**Point defects in crystals that contain nitrogen: computed outward shift of the neighbours, maximum shift of a host atom and defect formation energy**

For 12 point defects in crystals that contain nitrogen, the outward shift of the neighbours, maximum shift of a host atom and defect formation energy were obtained from PBE calculations carried out in VASP, and the results are compiled below.

<table>
<tr><th>crystal</th><th>crystal structure</th><th>defect</th><th>mean outward shift of neighbours (Å)</th><th>max. shift of a host atom (Å)</th><th>defect formation energy (eV)</th></tr>
<tr><td>ZrHf2CN2</td><td>P-3m1</td><td>C vacancy, cell of 23 atoms</td><td>0.1</td><td>0.058</td><td>2.0</td></tr>
<tr><td>B5AsP2N2</td><td>Cm</td><td>As vacancy, cell of 39 atoms</td><td>-0.1</td><td>0.481</td><td>2.6</td></tr>
<tr><td>Sr2LiCoN2</td><td>P4_2/mnm</td><td>Co vacancy, cell of 23 atoms</td><td>0.2</td><td>0.164</td><td>2.5</td></tr>
<tr><td>Ti4C3N</td><td>R-3m</td><td>Ti vacancy (next to 3 C and 3 N), cell of 31 atoms</td><td>0.1</td><td>0.100</td><td>6.7</td></tr>
<tr><td>TaNbN2</td><td>P-6m2</td><td>Ta vacancy, cell of 31 atoms</td><td>0.1</td><td>0.144</td><td>3.5</td></tr>
<tr><td>YSc4GaN6</td><td>P2/m</td><td>Sc vacancy (site 2 of 2), cell of 23 atoms</td><td>0.1</td><td>0.311</td><td>9.4</td></tr>
<tr><td>ScAl3N4</td><td>Pmm2</td><td>Sc vacancy, cell of 31 atoms</td><td>0.2</td><td>0.198</td><td>8.5</td></tr>
<tr><td>Ge3Sn3N8</td><td>P-6</td><td>Sn vacancy, cell of 27 atoms</td><td>0.0</td><td>0.362</td><td>7.6</td></tr>
<tr><td>Ge3N4</td><td>P31c</td><td>Ge vacancy (site 2 of 2), cell of 27 atoms</td><td>0.0</td><td>0.320</td><td>8.9</td></tr>
<tr><td>GaAlN2</td><td>P3m1</td><td>N vacancy (next to 4 Ga), cell of 31 atoms</td><td>-0.1</td><td>0.081</td><td>3.3</td></tr>
<tr><td>Hf7TiC4N4</td><td>Pmm2</td><td>N-on-C antisite (next to 4 Hf and 2 Ti), cell of 32 atoms</td><td>0.0</td><td>0.033</td><td>-1.4</td></tr>
<tr><td>Si2GeN4</td><td>Pm</td><td>Ge-on-Si antisite (site 1 of 4), cell of 28 atoms</td><td>0.1</td><td>0.083</td><td>2.3</td></tr>
</table>

Among the crystals listed, the Sc vacancy in YSc4GaN6 exhibits the highest defect formation energy, at 9.4 eV, while the N-on-C antisite in Hf7TiC4N4 exhibits the lowest, at -1.4 eV. Crystals with a larger maximum shift of a host atom tend to show a higher defect formation energy as well. One counterexample is found in the As vacancy in B5AsP2N2, whose maximum shift of a host atom is larger than that of the Sc vacancy in ScAl3N4 (0.481 Å against 0.198 Å) while its defect formation energy is lower (2.6 eV against 8.5 eV). A similar exception is presented by the Co vacancy in Sr2LiCoN2 and the Ti vacancy in Ti4C3N. For the Co vacancy in Sr2LiCoN2, a larger maximum shift of a host atom was calculated (0.164 Å, compared with 0.100 Å for the Ti vacancy in Ti4C3N), but the defect formation energy obtained for the Co vacancy in Sr2LiCoN2 (2.5 eV) is lower than that of the Ti vacancy in Ti4C3N, which amounts to 6.7 eV. Averaged over the 3 crystals that contain carbon, the defect formation energy amounts to 2.4 eV. The average over the rest of the table is 5.4 eV. All defects are neutral. Their energies are given with respect to exchange of atoms with the pure elements.